## Computed band gap, ionisation energy and electron affinity of films that contain oxygen

This memo reports band gap, ionisation energy and electron affinity for 11 films that contain oxygen. All values come from HISS+SOC calculations in the unnamed plane-wave code. These calculations use structures previously relaxed with HSE06.

| crystal | crystal structure | film | band gap (eV) | ionisation energy (eV) | electron affinity (eV) |
|---|---|---|---|---|---|
| HfO2(010) | Pnma | 9.9 Å | 6.2 | 9.2 | 3.0 |
| ScZrTaO6(100) | P4_2nm | 9.6 Å | 6.0 | 9.5 | 3.5 |
| TaGaO4(010) | P2/c | 11.2 Å | 5.7 | 9.4 | 3.7 |
| NbGaO4(001) | P2/c | 12.4 Å | 5.1 | 8.6 | 3.5 |
| CaSnO3(10-11) | R-3 | 9.1 Å | 4.7 | 6.7 | 2.0 |
| Bi2SeO6(110) | Ccce | 5.3 Å | 4.6 | 7.7 | 3.1 |
| Ba3Lu2O6(101) | I4/mmm | 8.4 Å | 4.4 | 5.4 | 1.0 |
| BiVO4(100) | I4_1/amd | 11.0 Å | 4.0 | 8.7 | 4.6 |
| InBiO3(11-20) | R3c | 11.7 Å | 4.0 | 7.3 | 3.3 |
| Ca2PtO4(100) | Pbam | 5.7 Å | 2.0 | 5.5 | 3.5 |
| Ba4P2O(110) | Cmce | 9.7 Å | 1.5 | 2.8 | 1.3 |

The band gap ranges from 1.5 eV for Ba4P2O(110) up to 6.2 eV for HfO2(010). The ionisation energy and the band gap mostly increase together across the table. Compare BiVO4(100) and CaSnO3(10-11). The ionisation energy of BiVO4(100) is higher, 8.7 eV against 6.7 eV, yet its band gap of 4.0 eV is smaller than the 4.7 eV of CaSnO3(10-11).